# Values of maximum shift of a host atom and maximum gap near the Fermi level for hydrogen interstitials in crystals that contain oxygen

Below are 15 hydrogen interstitials in crystals that contain oxygen. Their maximum shift of a host atom and maximum gap near the Fermi level come from calculations with PBEsol, run in VASP.

| crystal | crystal structure | defect | max. shift of a host atom (Å) | max. gap near the Fermi level (eV) |
|---|---|---|---|---|
| Ga2Si2O7 | C2/m | H interstitial, cell of 34 atoms | 0.9 | 3.44 |
| ZrHfO4 | P2_1/m | H interstitial, cell of 25 atoms | 0.5 | 3.82 |
| Be4TeO7 | F-43m | H interstitial, cell of 49 atoms | 0.3 | 1.56 |
| SiGeSnO6 | P1 | H interstitial, cell of 28 atoms | 0.4 | 2.52 |
| InBiO3 | R32 | H interstitial, cell of 31 atoms | 0.8 | 1.55 |
| HfO2 | P4_2/mnm | H interstitial, cell of 25 atoms | 0.4 | 4.04 |
| CaV2O6 | C2/m | H interstitial, cell of 28 atoms | 0.3 | 2.57 |
| CdSb2O6 | P-31m | H interstitial, cell of 28 atoms | 0.2 | 1.40 |
| Mg2SnO4 | spinel | H interstitial, cell of 29 atoms | 0.3 | 1.88 |
| GeO2 | P3_121 | H interstitial, cell of 28 atoms | 0.4 | 2.97 |
| Y2ScAlO6 | P-6m2 | H interstitial, cell of 31 atoms | 0.1 | 1.81 |
| SiO2 | rutile | H interstitial, cell of 25 atoms | 0.2 | 5.38 |
| BaTiO3 | Amm2 | H interstitial, cell of 31 atoms | 0.3 | 1.93 |
| MgZn5O6 | P3m1 | H interstitial, cell of 37 atoms | 0.7 | 0.72 |
| LaTaO4 | Cmc2_1 | H interstitial, cell of 25 atoms | 0.6 | 3.24 |

The maximum shift of a host atom and the maximum gap near the Fermi level show no clear relation in this table. The maximum shift of a host atom is largest for the H interstitial in Ga2Si2O7 (0.9 Å) and smallest for the H interstitial in Y2ScAlO6 (0.1 Å).